**A table of volume per atom, maximum atomic spin moment and formation energy for crystals that contain gallium**

Using PBE+U in VASP, we obtained the volume per atom, maximum atomic spin moment and formation energy of 10 crystals that contain gallium. The table shows them. The column for mean atomic mass is derived from the formula rather than calculated.

| crystal | structure | volume per atom (Å³) | max. spin moment of an atom (μB) | formation energy (eV/atom) | mean atomic mass (u) |
|---|---|---|---|---|---|
| Eu2Ga10AgSi2 | P4/nbm | 20.49 | 6.73 | −0.235 | 78 |
| Ba2GaNiF9 | P2_1 | 14.95 | 1.83 | −3.421 | 44 |
| Gd3Ga7Cu4 | C2/m | 17.97 | 6.96 | −0.451 | 87 |
| Ga6Ni2B4O17 | Cm | 12.39 | 1.80 | −2.316 | 29 |
| SrMnGaF7 | C2 | 13.63 | 4.67 | −3.318 | 35 |
| LiV2GaO7 | C2 | 12.42 | 0.00 | −2.346 | 26 |
| Mn2Ga4O9 | Pbam | 13.50 | 3.91 | −1.992 | 36 |
| Mn2Ga2In2O9 | Pbam | 12.13 | 3.12 | −1.888 | 42 |
| Li2GaFeF7 | Imma | 12.40 | 3.78 | −2.873 | 25 |
| Gd3Ga2Ni6 | Im-3m | 16.32 | 6.96 | −0.497 | 88 |

The volume per atom ranges from 12.13 Å³ for Mn2Ga2In2O9 to 20.49 Å³ for Eu2Ga10AgSi2. The mean atomic mass largely follows the volume per atom. Crystals with a larger volume per atom mostly show a higher mean atomic mass.

An exception is LiV2GaO7. Its volume per atom of 12.42 Å³ is larger than the 12.13 Å³ of Mn2Ga2In2O9. Its mean atomic mass of 26 u is lower than the 42 u of Mn2Ga2In2O9. The mean volume per atom is 12.61 Å³ among the 4 crystals that contain oxygen and 15.96 Å³ among the remaining ones.